**A table of band gap, density and volume per atom for crystals of space group R3m**

Here we look at 9 crystals of space group R3m. Their band gap, density and volume per atom, as listed below, are results of calculations with r2SCAN+rVV10, performed in the unnamed code. Unlike the other columns, the mean atomic mass does not come from the calculations but from the formula of each crystal.

| crystal | band gap (eV) | density (g/cm³) | mean atomic mass (u) | volume per atom (Å³) |
|---|---|---|---|---|
| K2HN | 0.917 | 1.93 | 23 | 20.1 |
| AlSbO3 | 3.526 | 5.80 | 39 | 11.3 |
| AlGa3As2P2 | 1.550 | 4.36 | 56 | 21.3 |
| Ga2AsP | 1.483 | 4.79 | 61 | 21.3 |
| GeSb2S4 | 0.243 | 4.52 | 63 | 23.3 |
| Ti3Co7Mo3 | 0.000 | 8.71 | 65 | 12.4 |
| GeSb2Se4 | 0.275 | 5.78 | 90 | 25.9 |
| GeSb2Te4 | 0.263 | 6.29 | 118 | 31.2 |
| SnPbTeS | 0.509 | 6.91 | 121 | 29.2 |

Among these crystals, the volume per atom is largest for GeSb2Te4 and smallest for AlSbO3, with values of 31.2 Å³ and 11.3 Å³ respectively. The table suggests a connection between mean atomic mass and volume per atom. Crystals with a higher mean atomic mass usually show a larger volume per atom as well. The tendency does not hold for every pair. Compare Ti3Co7Mo3 and AlGa3As2P2: Ti3Co7Mo3 has the higher mean atomic mass (65 u against 56 u), while its volume per atom is smaller (12.4 Å³ against 21.3 Å³). If we separate the 3 crystals that contain germanium from the rest, we find an average volume per atom of 26.8 Å³ for this group and 19.3 Å³ for the remaining crystals. The series GeSb2S4 23.3 Å³, GeSb2Se4 25.9 Å³, GeSb2Te4 31.2 Å³ is instructive. Only one element changes, moving down a group of the periodic table, and the volume per atom rises at every step.